# Table of Debye temperature, Drude plasma energy and Grüneisen parameter for crystals of two elements

The table lists 9 crystals of two elements with their Debye temperature, Drude plasma energy and Grüneisen parameter. All values were calculated with PBEsol in VASP 6.6.1.

```
crystal,structure,elastic Debye temperature (K),Drude plasma energy (eV),Grüneisen parameter at 300 K
LaPt,Cmcm,170,5.3,1.8
ZrAl,P4/mmm,418,5.4,1.5
Ag2H,CdI2 type,218,6.4,3.4
NaHg2,P6/mmm,134,6.7,2.2
IrMo,Pmma,465,7.0,2.2
Ag3Pd,Cu3Au type,252,7.3,2.4
GaRu,CsCl type,437,7.5,2.4
NbMo3,P4/mmm,443,7.7,1.6
SnSb,rock salt,219,9.0,2.0
```

Among these crystals, the Grüneisen parameter of Ag2H is largest, namely 3.4. That of ZrAl is smallest, namely 1.5. Here the Debye temperature does not follow the Grüneisen parameter in any clear way.